Crystals of space group P4/mmm: longitudinal speed of sound, Young's modulus and volume per atom

Listed below are 6 crystals of space group P4/mmm together with their longitudinal speed of sound, Young's modulus and volume per atom, as calculated in Quantum ESPRESSO 7.5 at the PBE level.

```
crystal    longitudinal speed of sound (km/s)  Young's modulus (GPa)  volume per atom (Å³)
TiTaCN                                  7.440                 481.06                  10.4
ZnCdO2                                  5.360                 131.52                  12.0
Ba2ZrPbO6                               5.671                 189.02                  15.7
Pb2SeS                                  3.365                  70.48                  28.6
Ca2TeSe                                 4.405                  66.92                  29.7
NaLaSbI                                 3.442                  46.60                  35.1
```

As a general trend, a crystal with a larger volume per atom tends to have a lower Young's modulus. The trend does not hold for Ba2ZrPbO6 and ZnCdO2. Although the volume per atom of Ba2ZrPbO6 is larger (15.7 Å³ against 12.0 Å³), its Young's modulus of 189.02 GPa is higher than the 131.52 GPa of ZnCdO2. The volume per atom ranges from 10.4 Å³ for TiTaCN up to 35.1 Å³ for NaLaSbI.

With PBE, volumes tend to come out slightly too large, which makes densities slightly too low.